Calculated density, Debye temperature and mean nearest-neighbour distance of crystals of space group Pm-3m

Calculated values of the density, Debye temperature and mean nearest-neighbour distance are presented for 13 crystals of space group Pm-3m. The calculations were carried out with VASP 6.6.1 at the PBEsol level.

```
crystal	density (g/cm³)	elastic Debye temperature (K)	mean nearest-neighbour distance (Å)
Ca4Te3Se	4.322	265.8	3.103
Sn3PbSe4	6.811	233.7	2.992
Ba4S3O	4.655	262.5	3.090
Sc4Bi3Sb	7.470	236.7	2.955
BaSr3Cl8	3.316	225.3	3.017
Li8TeS3	2.301	448.4	2.515
Ti3InC	6.062	545.7	2.274
Sr4Te3Se	4.856	221.1	3.262
TaNb3B4	8.741	631.2	2.286
Na3AgBr4	4.154	199.2	2.916
K3NaI4	3.291	135.4	3.444
Ti3VC4	5.255	957.5	2.124
Ba4Te3Se	5.209	183.4	3.428
```

The Debye temperature is highest for Ti3VC4, at 957.5 K, and lowest for K3NaI4, at 135.4 K. The Debye temperature and the mean nearest-neighbour distance broadly move in opposite directions: where the former is higher, the latter is usually smaller. Comparing Ca4Te3Se with Na3AgBr4 illustrates a departure from the trend. With a Debye temperature of 265.8 K against 199.2 K, Ca4Te3Se might be expected to follow the pattern, yet its mean nearest-neighbour distance of 3.103 Å is larger than the 2.916 Å found for Na3AgBr4.